**Table of volume per atom and density for crystals of space group Pmmm**

For 11 crystals of space group Pmmm, we calculated the volume per atom and density with PBEsol in GPAW, and the results are listed in the table.

| crystal | volume per atom (Å³) | density (g/cm³) |
|---|---|---|
| TiMoB4 | 8.47 | 6.11 |
| HfMoB4 | 9.18 | 9.57 |
| Ti2CN | 9.63 | 5.25 |
| Fe2NiPt | 12.26 | 12.37 |
| Ti2NClF2 | 13.20 | 3.84 |
| HfTi5Si6 | 14.67 | 5.53 |
| Ta2ZnSi | 15.35 | 12.32 |
| InCuAgIr | 15.36 | 12.93 |
| Ta3W5 | 16.30 | 18.62 |
| CdFeTeS | 20.45 | 6.66 |
| Rb2CaSnIBr5 | 38.40 | 3.70 |

Of all the crystals listed, Rb2CaSnIBr5 has the largest volume per atom (38.40 Å³) and TiMoB4 the smallest (8.47 Å³). Knowing the volume per atom of a crystal here tells you little about its density. We compute density as mean atomic mass divided by volume per atom. Taking u for the mass and Å³ for the volume, a factor of 1.6605 brings the result to g/cm³.